Table of mean nearest-neighbour distance and density for crystals that contain zirconium

The table lists the mean nearest-neighbour distance and density of 15 crystals that contain zirconium, calculated with PET-OMat-S in UPET 0.3.1. The mean atomic mass is not a result of the calculations but follows from the formula.

| crystal | structure | mean nearest-neighbour distance (Å) | mean atomic mass (u) | density (g/cm³) |
|---|---|---|---|---|
| ZrTiO4 | P-42_1m | 1.989 | 33.8 | 4.735 |
| ZrHf2MoO8 | P2 | 2.057 | 56.0 | 6.593 |
| Zr2HfNbO8 | I-42m | 2.063 | 48.5 | 7.110 |
| ZrHfO4 | P2_1 | 2.075 | 55.6 | 8.088 |
| Zr5HfO6 | P-6 | 2.195 | 60.9 | 7.883 |
| ZrNb2N3 | I4/mmm | 2.204 | 53.2 | 7.683 |
| Ba2ZrHfO6 | Fm-3m | 2.278 | 64.0 | 7.085 |
| ZrSi3Ge4 | P3m1 | 2.449 | 58.2 | 4.099 |
| ZrCo5RuGe6 | Cmm2 | 2.458 | 71.0 | 8.605 |
| ZrMoP2 | Imm2 | 2.519 | 62.3 | 6.303 |
| ZrGa5Co | P4/mmm | 2.578 | 71.3 | 7.228 |
| ZrNbSi4 | F222 | 2.613 | 49.4 | 5.242 |
| ZrHfSiGeS2 | Pmm2 | 2.637 | 72.4 | 6.955 |
| Zr2InCoNi | Cmmm | 2.661 | 83.0 | 8.002 |
| Zr2FeAu3 | R-3m | 2.772 | 138.2 | 12.713 |

- Of the crystals listed, Zr2FeAu3 has the largest mean nearest-neighbour distance, at 2.772 Å, and ZrTiO4 the smallest mean nearest-neighbour distance, at 1.989 Å.
- Where the mean atomic mass is higher, the mean nearest-neighbour distance is mostly larger too.
- The tendency does not hold for Zr5HfO6 and ZrNbSi4: the mean atomic mass of Zr5HfO6 is higher (60.9 u against 49.4 u), but its mean nearest-neighbour distance, 2.195 Å, is smaller than that of ZrNbSi4, 2.613 Å.